Listed below are 10 crystals with the rock-salt structure together with their mean nearest-neighbour distance, elastic constant C12 and elastic constant C11, as calculated in VASP 6.6.1 at the r2SCAN level.

| crystal | mean nearest-neighbour distance (Å) | C12 (GPa) | C11 (GPa) |
|---|---|---|---|
| CsCl | 3.50 | 5 | 34.79 |
| EuSe | 3.05 | 10 | 123.33 |
| CaSe | 2.97 | 20 | 115.29 |
| ThTe | 3.16 | 20 | 218.03 |
| LuS | 2.69 | 27 | 288.21 |
| InP | 2.75 | 48 | 158.19 |
| LaO | 2.57 | 70 | 265.91 |
| HgS | 2.76 | 72 | 87.54 |
| YN | 2.45 | 87 | 335.69 |
| PaN | 2.47 | 131 | 441.00 |

For the mean nearest-neighbour distance, the extremes are CsCl (3.50 Å) and YN (2.45 Å), the former being the largest and the latter the smallest. There is a tendency, rather than a strict rule, for a higher elastic constant C12 to accompany a smaller mean nearest-neighbour distance. Compare HgS with LuS. The elastic constant C12 is 72 GPa for HgS and 27 GPa for LuS, so HgS has the higher elastic constant C12, but its mean nearest-neighbour distance is larger: 2.76 Å against 2.69 Å.